Crystals of space group P4/mmm: net spin moment per atom, degree of spin polarisation near the Fermi level and density of states near the Fermi level

For each of 13 crystals of space group P4/mmm, the net spin moment per atom, degree of spin polarisation near the Fermi level and density of states near the Fermi level were calculated with PW91 in SIESTA 5.4.2 and entered in the table below. No relaxation was performed at this stage. The structures had already been relaxed with PBEsol.

| crystal | net moment per atom (μB) | degree of spin polarisation (%) | DOS within 0.2 eV of the Fermi level (states/eV per atom) |
|---|---|---|---|
| Ba2TaRuO6 | 0.102 | 34.94 | 0.280 |
| RuSnPb2O6 | 0.130 | 5.79 | 0.335 |
| Ba2MnMoO6 | 0.310 | 15.32 | 0.257 |
| Ba2FeMoO6 | 0.390 | 39.99 | 0.263 |
| BaHfFe2O6 | 0.505 | 57.50 | 0.472 |
| BaZrFe2O6 | 0.515 | 61.06 | 0.512 |
| Co2RhRu | 0.583 | 8.47 | 1.343 |
| Mn6ZnGeC2 | 0.908 | 45.36 | 0.761 |
| MnCoNi6 | 1.116 | 64.89 | 1.089 |
| FeNi | 1.622 | 42.63 | 0.583 |
| Fe2Co5Ni | 1.714 | 66.91 | 1.049 |
| Fe5Co3Pt2 | 2.008 | 56.35 | 0.690 |
| Fe2CoRh | 2.157 | 67.44 | 0.761 |

The density of states near the Fermi level and the net spin moment per atom broadly go together: crystals whose density of states near the Fermi level is higher mostly have a larger net spin moment per atom. Co2RhRu and Fe5Co3Pt2 do not fit the pattern. With 1.343 states/eV per atom, Co2RhRu has a higher density of states near the Fermi level than Fe5Co3Pt2 with 0.690 states/eV per atom, yet the net spin moment per atom of Co2RhRu (0.583 μB) is smaller than that of Fe5Co3Pt2 (2.008 μB). The same holds for MnCoNi6 relative to Fe2CoRh. Its density of states near the Fermi level is higher (1.089 states/eV per atom against 0.761 states/eV per atom), while its net spin moment per atom is smaller (1.116 μB against 2.157 μB). The 5 crystals that contain cobalt have a mean density of states near the Fermi level of 0.986 states/eV per atom, the remainder one of 0.433 states/eV per atom.